**Calculated maximum atomic spin moment, distance to the site's neighbours and maximum gap near the Fermi level of point defects in crystals that contain silicon**

Using the unnamed code at the r2SCAN+D3(BJ) level, we obtain the maximum atomic spin moment, distance to the site's neighbours and maximum gap near the Fermi level of 11 point defects in crystals that contain silicon, listed in the table.

| crystal | crystal structure | defect | max. spin moment of an atom (μB) | mean distance to neighbours (Å) | max. gap near the Fermi level (eV) |
|---|---|---|---|---|---|
| ZnCu2SiSe4 | Pmn2_1 | Sb-doped, cell of 32 atoms | 0.130 | 2.645 | 0.6 |
| ScSiSe3 | – | Tl-doped, sheet, cell of 40 atoms | 0.158 | 2.636 | 0.6 |
| TiSiO4 | P-6m2 | Al-doped, cell of 36 atoms | 0.136 | 1.735 | 4.2 |
| CdSiAs2 | I-42d | Ge-doped, cell of 32 atoms | 0.203 | 2.502 | 0.8 |
| CdCu2SiS4 | Pmn2_1 | Sb-doped, cell of 32 atoms | 0.181 | 2.504 | 0.9 |
| ZrSiO4 | I4_1/amd | V-doped, cell of 48 atoms | 0.964 | 2.110 | 1.4 |
| SiS2 | P2_1/c | 12.5% In | 0.259 | 2.468 | 3.0 |
| Cd2SiGeO6 | R3 | Ga-doped, cell of 40 atoms | 0.071 | 1.977 | 2.6 |
| SiO2 | rutile | Ir-doped, cell of 48 atoms | 0.515 | 1.936 | 3.4 |
| Ca2SiO4 | I4/mmm | Sb-doped, cell of 35 atoms | 0.224 | 2.029 | 3.3 |
| SiC | wurtzite | Cu-doped, cell of 72 atoms | 0.622 | 1.995 | 1.5 |

Crystals with a larger maximum gap near the Fermi level mostly have a smaller distance to the site's neighbours. A case that does not fit is the comparison of SiS2 with 12.5% In (maximum gap near the Fermi level 3.0 eV, distance to the site's neighbours 2.468 Å) with Cu-doped SiC (maximum gap near the Fermi level 1.5 eV, distance to the site's neighbours 1.995 Å), where the larger maximum gap near the Fermi level is accompanied by a larger distance to the site's neighbours. Grouping the 5 crystals that contain oxygen gives a mean maximum gap near the Fermi level of 3.0 eV. Outside this group the mean is 1.2 eV.